Mean nearest-neighbour distance and formation energy of crystals of space group Cm

This table covers 14 crystals of space group Cm. For each crystal it gives mean nearest-neighbour distance and formation energy. The values come from PET-OMat-S calculations run in UPET 0.3.1.

| crystal | mean nearest-neighbour distance (Å) | formation energy (eV/atom) |
|---|---|---|
| Al4GaInN6 | 1.922 | −1.0041 |
| Si5Ge2C3 | 2.015 | 0.1744 |
| Ge3C | 2.065 | 0.4492 |
| Zn5SeS4 | 2.369 | −0.7933 |
| Al2InB3Sb6 | 2.422 | 0.3535 |
| Ga4Sb2AsP | 2.500 | −0.2243 |
| AlGa3In2As6 | 2.519 | −0.2979 |
| Ge13Sn3 | 2.529 | 0.0352 |
| In5As2P3 | 2.599 | −0.2285 |
| GaIn5As6 | 2.601 | −0.2440 |
| TaW4Si7Ge3 | 2.636 | −0.2128 |
| Al3GaIn2Sb6 | 2.720 | −0.1210 |
| Hf2Ti2ZnAu | 2.840 | −0.2863 |
| Au3Sn2Sb2 | 2.865 | −0.0695 |

Knowing the formation energy of a crystal in this table says little about its mean nearest-neighbour distance. Averaged over the 4 crystals that contain germanium, the formation energy is 0.1115 eV/atom. Averaged over the others, it is −0.2915 eV/atom.